### Calculated mean nearest-neighbour distance and density for crystals that contain nitrogen

For 6 crystals that contain nitrogen, we compute the mean nearest-neighbour distance and density with MACE-MPA-0, using MACE, and collect the results in the table below. The formula of each crystal fixes its mean atomic mass, so this column is not a result of the calculations.

```
crystal    structure  mean atomic mass (u)  mean nearest-neighbour distance (Å)  density (g/cm³)
Al6GaInN8       C2/m                  28.7                               2.0235             5.14
NbV2CN2           Pm                  39.1                               1.9659             6.20
La3GeN3O2       Fmm2                  62.6                               2.1547             6.98
Ga6AsN5         P3m1                  46.9                               2.0054             5.93
TaCrMo2N4       P3m1                  60.1                               2.1505            10.01
VW3MoC4N          Cm                  76.0                               2.1456            12.59
```

Crystals with a larger mean nearest-neighbour distance tend to have a higher mean atomic mass as well. Al6GaInN8 does not follow this trend. Its mean nearest-neighbour distance is larger than that of NbV2CN2 (2.0235 Å against 1.9659 Å), but its mean atomic mass is lower (28.7 u against 39.1 u). La3GeN3O2 has the largest mean nearest-neighbour distance in the table (2.1547 Å), and NbV2CN2 has the smallest mean nearest-neighbour distance (1.9659 Å).